Calculated work function and density of states near the Fermi level of films with (10-10) faces

For 7 films with (10-10) faces, the table shows work function and density of states near the Fermi level. These are results of PW91 calculations run in Quantum ESPRESSO 7.5. Relaxation of the structures was done first, with PBEsol.

| crystal | crystal structure | film | work function (eV) | DOS within 0.2 eV of the Fermi level (states/eV per atom) |
|---|---|---|---|---|
| Pd(10-10) | hcp | 4.7 Å | 5.29 | 1.7 |
| ZrHf(10-10) | R-3m | 6.3 Å | 3.72 | 1.3 |
| Ti3Mo3As2N4(10-10) | – | 7 Å, As at the surface | 4.87 | 0.7 |
| Ti3Mo3P2N4(10-10) | – | 7 Å, P at the surface | 4.99 | 0.7 |
| TiMoN2(10-10) | – | 7 Å, N at the surface | 4.25 | 0.6 |
| Ti3Mo3C2N4(10-10) | – | 7 Å, C at the surface | 4.45 | 0.5 |
| YInBiTe3(10-10) | – | 8 Å, Y at the surface | 4.92 | 0.3 |

There is no clear relation between the density of states near the Fermi level and the work function in this table. The density of states near the Fermi level ranges from 0.3 states/eV per atom for YInBiTe3(10-10) to 1.7 states/eV per atom for Pd(10-10). Taking the 4 crystals that contain molybdenum, the density of states near the Fermi level averages 0.6 states/eV per atom, against 1.1 states/eV per atom for the remainder.